Calculated values of the densities of states near the Fermi level are reported for 14 crystals that contain vanadium. VASP was used throughout, with LAK as the method. Prior to these calculations, all structures were relaxed at the r2SCAN level. The mean atomic mass in the table is not a result of the calculations but follows directly from the chemical formula.

| crystal | mean atomic mass (u) | DOS within 0.2 eV of the Fermi level (states/eV per atom) |
|---|---|---|
| TaVWP3 (Cm) | 84.78 | 0.41 |
| Ta5V (Cmmm) | 159.28 | 1.30 |
| Nb3VC2N2 (R3m) | 47.71 | 0.50 |
| TaVWN3 (Amm2) | 76.29 | 0.42 |
| VSi4C5 (R3m) | 22.33 | 0.10 |
| TaVMo2P4 (Pmm2) | 68.46 | 0.42 |
| HfTi2VSi4 (Pmm2) | 54.69 | 0.44 |
| Zr3V2N5 (Immm) | 44.56 | 0.37 |
| VW2CN2 (Amm2) | 76.44 | 0.35 |
| V3Cr5 (P4/mmm) | 51.60 | 0.60 |
| TiVWC2 (R3m) | 61.33 | 0.39 |
| V2AlC (P6_3/mmc) | 35.22 | 0.53 |
| VNi2Si (Pmc2_1) | 49.10 | 0.68 |
| TiTaVGe3 (Imm2) | 82.94 | 0.71 |

The density of states near the Fermi level ranges from 0.10 states/eV per atom for VSi4C5 to 1.30 states/eV per atom for Ta5V. No consistent trend linking the mean atomic mass to the density of states near the Fermi level can be identified from the values listed.